Films with (100) faces that contain oxygen and their electron affinity and band gap

The table lists 10 films with (100) faces that contain oxygen. For each, it gives the electron affinity and band gap. All values were calculated with LDA in VASP 6.6.1. A separate method was used for the structures. They were relaxed with PBE first.

<table>
<tr><th>crystal</th><th>crystal structure</th><th>film</th><th>electron affinity (eV)</th><th>band gap (eV)</th></tr>
<tr><td>SnO2(100)</td><td>I-4</td><td>10.0 Å</td><td>6.53</td><td>1.731</td></tr>
<tr><td>LiGeBO4(100)</td><td>I-4</td><td>6.8 Å</td><td>4.19</td><td>3.275</td></tr>
<tr><td>InHO2(100)</td><td>Pmn2_1</td><td>11.7 Å</td><td>5.32</td><td>1.381</td></tr>
<tr><td>TiO2(100)</td><td>P4_2/mnm</td><td>4.6 Å</td><td>5.20</td><td>3.093</td></tr>
<tr><td>NaAuO2(100)</td><td>C2/m</td><td>11.9 Å</td><td>5.10</td><td>0.776</td></tr>
<tr><td>ZrSO(100)</td><td>P4/nmm</td><td>19.9 Å</td><td>5.10</td><td>0.998</td></tr>
<tr><td>TaSi2BiO8(100)</td><td>I-4m2</td><td>10.3 Å</td><td>4.68</td><td>2.265</td></tr>
<tr><td>HfO2(100)</td><td>Pca2_1</td><td>10.5 Å</td><td>3.49</td><td>3.938</td></tr>
<tr><td>Sr2ZrTiO6(100)</td><td>I4/m</td><td>11.4 Å</td><td>3.57</td><td>2.832</td></tr>
<tr><td>ScGaO3(100)</td><td>C2/m</td><td>12.7 Å</td><td>3.55</td><td>3.304</td></tr>
</table>

There is an inverse trend here. Where the band gap is larger, the electron affinity is mostly smaller. An exception is SnO2(100) compared with NaAuO2(100). Its band gap is larger: 1.731 eV versus 0.776 eV. Its electron affinity is larger: 6.53 eV versus 5.10 eV.